Crystals of space group R3m compared by minimum direct gaps

The table below gives the calculated minimum direct gaps of 10 crystals of space group R3m, obtained with TPSS in VASP. The geometries used here come from an earlier relaxation with PBEsol. The mean atomic mass is not a calculated result but follows from the formula.

| crystal | mean atomic mass (u) | minimum direct gap (eV) |
|---|---|---|
| AlGaO3 | 28.9 | 3.11 |
| Mg5Te4Se | 71.1 | 2.29 |
| Zn2SeS | 60.4 | 1.73 |
| Si6Ge | 34.4 | 1.47 |
| GaAlAs2 | 61.6 | 0.98 |
| Zn5Te4Se | 91.6 | 0.93 |
| Zn4Te3Se | 90.4 | 0.89 |
| Ge4SnTe4Se | 99.9 | 0.50 |
| Zn3Cd2Te2Se3 | 91.3 | 0.24 |
| AlIn3As4 | 83.9 | 0.23 |

At the top end, AlGaO3 reaches a minimum direct gap of 3.11 eV, and at the bottom end AlIn3As4 has 0.23 eV. On the whole, the minimum direct gap is smaller where the mean atomic mass is higher. The tendency does not hold for Zn5Te4Se against AlIn3As4: the mean atomic mass is higher for Zn5Te4Se (91.6 u against 83.9 u), whereas its minimum direct gap is larger (0.93 eV against 0.23 eV). Likewise, Mg5Te4Se has a higher mean atomic mass than Si6Ge (71.1 u and 34.4 u respectively), although the minimum direct gap of Mg5Te4Se, 2.29 eV, is larger than that of Si6Ge, 1.47 eV.